For 8 crystals that contain copper, the formation energy, density and mean nearest-neighbour distance were calculated in the unnamed plane-wave code with r2SCAN. The results are tabulated here.

```
crystal                formation energy (eV/atom)  density (g/cm³)  mean nearest-neighbour distance (Å)
BaCu4Pb3Te8 (I4mm)                          -0.41              7.1                                2.755
In2CuAu2Sb (R3m)                            -0.09             10.1                                2.705
Cu7Rh (Fm-3m)                                0.00              9.6                                2.557
Cd2Cu4Si2Te7Se (P1)                         -0.17              5.7                                2.530
GaCoCuRu (P4mm)                              0.06              9.9                                2.495
ZrZnCu2Se4 (I-42m)                          -0.77              5.4                                2.446
Sr2CoCu2S2O2 (I4/mmm)                       -1.55              5.4                                2.292
ScCu2N2Cl (P-6m2)                           -0.41              5.1                                2.098
```

ScCu2N2Cl sits at the bottom in density with 5.1 g/cm³. In2CuAu2Sb sits at the top with 10.1 g/cm³. A higher formation energy mostly goes with a higher density in this table. Compare ScCu2N2Cl and ZrZnCu2Se4: formation energy -0.41 eV/atom against -0.77 eV/atom, density 5.1 g/cm³ against 5.4 g/cm³. Despite the higher formation energy, ScCu2N2Cl has the lower density.